Using VASP 6.6.1 with mBJ, I obtained gap between filled and empty levels and maximum atomic spin moment for 9 point defects in crystals that contain bismuth. These are listed in the table. Before these calculations, I had relaxed the crystal structures with r2SCAN.

<table>
<tr><th>crystal</th><th>crystal structure</th><th>defect</th><th>gap between filled and empty levels (eV)</th><th>max. spin moment of an atom (μB)</th></tr>
<tr><td>BiFeO3</td><td>R3c</td><td>K-doped, cell of 40 atoms</td><td>1.1</td><td>3.998</td></tr>
<tr><td>ScFeBi2O6</td><td>R3</td><td>16.7% Cl</td><td>1.6</td><td>3.680</td></tr>
<tr><td>B3BiO6</td><td>C2</td><td>B vacancy (4-fold site), cell of 29 atoms</td><td>1.3</td><td>0.779</td></tr>
<tr><td>Ba2BiSbCl2O4</td><td>Amm2</td><td>Bi-on-Ba antisite (site 2 of 2), cell of 30 atoms</td><td>1.1</td><td>0.484</td></tr>
<tr><td>BiVO4</td><td>I4_1/amd</td><td>25% W</td><td>0.0</td><td>0.457</td></tr>
<tr><td>ScAl2BiO6</td><td>R3</td><td>Ge-doped, cell of 40 atoms</td><td>1.4</td><td>0.437</td></tr>
<tr><td>BiAsO4</td><td>P2_1/c</td><td>H interstitial, cell of 25 atoms</td><td>2.1</td><td>0.287</td></tr>
<tr><td>NaBiS2</td><td>R-3m</td><td>As-doped, cell of 28 atoms</td><td>0.0</td><td>0.239</td></tr>
<tr><td>GeBi2O5</td><td>Cmc2_1</td><td>Sb-doped, cell of 32 atoms</td><td>1.3</td><td>0.231</td></tr>
</table>

In this table, knowing the gap between filled and empty levels of a crystal tells me little about its maximum atomic spin moment.